Computed electron affinity, band gap, ionisation energy and mean nearest-neighbour distance of films that contain gallium

The table lists 9 films that contain gallium. For each one it gives the electron affinity, band gap, ionisation energy and mean nearest-neighbour distance. All values were calculated with PBE in the unnamed code.

| crystal | crystal structure | film | electron affinity (eV) | band gap (eV) | ionisation energy (eV) | mean nearest-neighbour distance (Å) |
|---|---|---|---|---|---|---|
| GaIn2As2N(100) | Imm2 | 3.9 Å | 3.80 | 1.5 | 5.293 | 2.15 |
| Ga2InSbAs2(11-20) | P3m1 | 8.6 Å | 3.94 | 0.9 | 4.814 | 2.54 |
| GaIn3As4(11-20) | R3m | 8.6 Å | 4.08 | 0.9 | 4.928 | 2.59 |
| Ga2SbAs(11-20) | R3m | 10.6 Å | 4.21 | 0.5 | 4.670 | 2.53 |
| AlGaIn2P4(010) | Cm | 10.1 Å | 4.22 | 1.2 | 5.369 | 2.42 |
| AlGa4InN6(010) | Cm | 9.8 Å | 4.41 | 1.6 | 6.024 | 1.92 |
| Ga5InAs3P3(10-10) | P31m | 6.0 Å | 4.48 | 1.0 | 5.475 | 2.40 |
| GaCuO2(10-10) | P6_3/mmc | 10.5 Å | 4.52 | 0.6 | 5.088 | 1.89 |
| Ga2SiGeO7(010) | Cm | 12.2 Å | 5.28 | 1.9 | 7.210 | 1.74 |

Crystals with a larger mean nearest-neighbour distance mostly have a lower ionisation energy. The rule is not strict, though. Not every crystal fits. Ga5InAs3P3(10-10) has a larger mean nearest-neighbour distance than GaCuO2(10-10), 2.40 Å against 1.89 Å. Yet its ionisation energy is higher, 5.475 eV against 5.088 eV. GaIn3As4(11-20) has the largest mean nearest-neighbour distance in the table, at 2.59 Å. Ga2SiGeO7(010) has the smallest, at 1.74 Å.